Below are calculated values for 14 crystals of two elements. The table gives the band gaps, computed with HSE03 in VASP 6.6.1. These calculations start from structures relaxed with a different method, PBE. The mean atomic mass comes from the formula, not from the calculations.

| crystal | structure | mean atomic mass (u) | band gap (eV) |
|---|---|---|---|
| RuGe | CsCl type | 86.85 | 0.000 |
| BSb | zinc blende | 66.28 | 1.128 |
| GaN | wurtzite | 41.87 | 2.743 |
| Si3Sn | P-4m2 | 50.74 | 0.617 |
| Si3N4 | Fd-3m | 20.04 | 4.371 |
| AlN | wurtzite | 20.49 | 5.162 |
| WO2 | rutile | 71.95 | 0.000 |
| TiO2 | Pa-3 | 26.62 | 2.538 |
| SiO2 | P3_121 | 20.03 | 7.131 |
| RuTe2 | Pa-3 | 118.76 | 0.547 |
| BN | wurtzite | 12.41 | 6.314 |
| InN | wurtzite | 64.41 | 0.388 |
| Bi2Se3 | Pnma | 130.97 | 1.388 |
| AlSb | wurtzite | 74.37 | 1.418 |

The series BN 6.314 eV, AlN 5.162 eV, GaN 2.743 eV, InN 0.388 eV replaces one element by the next one down its group. The band gap decreases at every step. Crystals with a larger band gap mostly have a lower mean atomic mass. Compare Bi2Se3 with WO2. The band gap is 1.388 eV for Bi2Se3 and 0.000 eV for WO2. The mean atomic mass is 130.97 u for Bi2Se3 and 71.95 u for WO2, so it is higher for the crystal with the larger band gap. AlSb and Si3Sn also break the trend. AlSb has the larger band gap (1.418 eV against 0.617 eV), but its mean atomic mass is higher (74.37 u against 50.74 u). The mean band gap is 3.796 eV for the 5 crystals that contain nitrogen, and 1.641 eV for the others.